Calculated values of the distance to the site's neighbours and change in volume per atom are given below for 11 point defects in crystals that contain selenium. They were obtained with rev-vdW-DF2, using CP2K.

```
crystal,crystal structure,defect,mean distance to neighbours (Å),change in volume (%)
TaSnSe4,P-3m1,"Sb-doped, cell of 24 atoms",2.82,3.94
Ge3SnSe3S,Pm,8.33% Sb,2.79,0.22
WMoSe3S,P3m1,25% Bi,2.89,4.52
TaWSeS3,P3m1,"Cl-doped, cell of 24 atoms",2.50,-1.55
ZrSnSe4,P-3m1,11.1% In,2.81,0.00
Cu3AsSe4,I-42m,"Mo-doped, cell of 32 atoms",2.40,-0.41
HgSe,zinc blende,"Al-doped, cell of 32 atoms",2.46,-0.76
TaWSe2S2,P3m1,25% P,2.32,-2.94
HfSn4Se10,P-3m1,25% Bi,2.90,0.46
Cd5HgSe5S,R3,"Li-doped, cell of 24 atoms",2.53,-2.05
WSeS,P-3m1,"As-doped, +1.5% biaxial strain in the (0001) plane, cell of 24 atoms",2.55,-0.51
```

The values of the distance to the site's neighbours extend from 2.32 Å, obtained for TaWSe2S2 with 25% P, up to 2.90 Å, obtained for HfSn4Se10 with 25% Bi. A tendency is seen for the distance to the site's neighbours to increase with the change in volume per atom: crystals with a larger change in volume per atom mostly show a larger distance to the site's neighbours. Comparison of Mo-doped Cu3AsSe4 with Li-doped Cd5HgSe5S shows a departure from this pattern. The change in volume per atom of Mo-doped Cu3AsSe4 is larger (-0.41 % compared with -2.05 %), whereas its distance to the site's neighbours is smaller (2.40 Å compared with 2.53 Å).